## Crystals of space group Pm that contain silicon: density, minimum optical phonon frequency and Poisson's ratio

Using UPET with PET-MAD-S 1.6, we computed the density, minimum optical phonon frequency and Poisson's ratio of 10 crystals of space group Pm that contain silicon. The table gives the values. Unlike the other columns, the mean atomic mass followed directly from the formula.

```
crystal,density (g/cm³),min. optical phonon at Γ (cm⁻¹),mean atomic mass (u),Poisson's ratio
Ti3NbSi4,4.9,160,44,0.223
ZrTi3Si4,4.6,157,43,0.220
Si3Ge2SnN8,4.6,90,33,0.285
WSiC2,8.5,56,59,0.330
Ta2W2Si5Ge3,10.4,116,91,0.170
HfNb3Si2Ge2,8.4,110,82,0.285
Ti3TaSi4,6.1,136,55,0.224
PdPtIr2Si4,11.4,74,100,0.262
Ti3VSi4,4.5,170,38,0.221
Zr3Nb5Si8,6.2,118,60,0.240
```

The highest minimum optical phonon frequency in the table was found for Ti3VSi4, at 170 cm⁻¹. The lowest minimum optical phonon frequency was that of WSiC2, at 56 cm⁻¹. The Poisson's ratio and the minimum optical phonon frequency mostly moved in opposite directions: where the Poisson's ratio was higher, the minimum optical phonon frequency was usually lower. Ti3NbSi4 and Ta2W2Si5Ge3 went against the tendency. The Poisson's ratio was higher for Ti3NbSi4 (0.223) than for Ta2W2Si5Ge3 (0.170), while the minimum optical phonon frequency of Ti3NbSi4 (160 cm⁻¹) was higher than that of Ta2W2Si5Ge3 (116 cm⁻¹). Replacing one element by heavier members of its group gave the series Ti3VSi4 170 cm⁻¹, Ti3NbSi4 160 cm⁻¹, Ti3TaSi4 136 cm⁻¹. The minimum optical phonon frequency decreased at each step.